This table collects our r2SCAN results for the band gap and width of the top valence band of 9 crystals that contain lead. We run all calculations in the unnamed plane-wave code.

```
crystal         structure  band gap (eV)  top valence band width (eV)
PbTe            rock salt            1.1                         2.77
CsPbCl3              Amm2            2.7                         1.70
PbF2             fluorite            4.9                         2.18
PbSe            rock salt            0.7                         3.20
PbTiO3               P4mm            2.1                         1.61
PbTiO3   cubic perovskite            1.9                         1.31
PbZrO3               Amm2            3.1                         1.16
PbS             rock salt            0.7                         3.46
PbS              P6_3/mmc            1.7                         2.02
```

The band gap tends to fall as the width of the top valence band rises: where the width of the top valence band is larger, the band gap is mostly smaller. PbF2 and PbTiO3 (cubic perovskite) go against this tendency: PbF2 has the larger width of the top valence band (2.18 eV against 1.31 eV), yet its band gap is larger, 4.9 eV against 1.9 eV.